Calculated values of effective electron mass and minimum direct gap for 11 crystals that contain zinc follow. Method: GLLB-SC, program: GPAW. The crystal structures had been relaxed with r2SCAN before these calculations. The mean atomic mass is not a calculated result. It follows from the formula.

<table>
<tr><th>crystal</th><th>electron mass (mₑ)</th><th>minimum direct gap (eV)</th><th>mean atomic mass (u)</th></tr>
<tr><td>Zn3Se2S (Cmc2_1)</td><td>0.1</td><td>2.78</td><td>64.4</td></tr>
<tr><td>Zn4TeSe2S (P3m1)</td><td>0.1</td><td>0.95</td><td>72.4</td></tr>
<tr><td>MgZn3O4 (Cc)</td><td>0.3</td><td>3.26</td><td>35.6</td></tr>
<tr><td>MgZnCd2Te4 (Cm)</td><td>0.1</td><td>2.00</td><td>103.1</td></tr>
<tr><td>ZnBe2F6 (C222)</td><td>1.0</td><td>10.91</td><td>21.9</td></tr>
<tr><td>Mg3ZnSe4 (P-43m)</td><td>0.2</td><td>3.96</td><td>56.8</td></tr>
<tr><td>HfZnN2 (R-3m)</td><td>0.6</td><td>4.13</td><td>68.0</td></tr>
<tr><td>ZnMoN2 (P6_3/mmc)</td><td>0.5</td><td>1.71</td><td>47.3</td></tr>
<tr><td>ZnBe5Cd3Hg3S12 (P31m)</td><td>0.2</td><td>1.85</td><td>59.8</td></tr>
<tr><td>ZnSnN2 (Pna2_1)</td><td>0.1</td><td>0.90</td><td>53.0</td></tr>
<tr><td>Zn2BeHg3S6 (Cm)</td><td>0.1</td><td>1.44</td><td>77.8</td></tr>
</table>

Where the effective electron mass is larger, the minimum direct gap is usually larger too. Compare ZnMoN2 with Zn3Se2S: effective electron mass 0.5 mₑ and 0.1 mₑ, minimum direct gap 1.71 eV and 2.78 eV. Here the larger effective electron mass comes with the smaller minimum direct gap. Of all entries, ZnBe2F6 reaches the largest minimum direct gap (10.91 eV), while ZnSnN2 has the smallest (0.90 eV).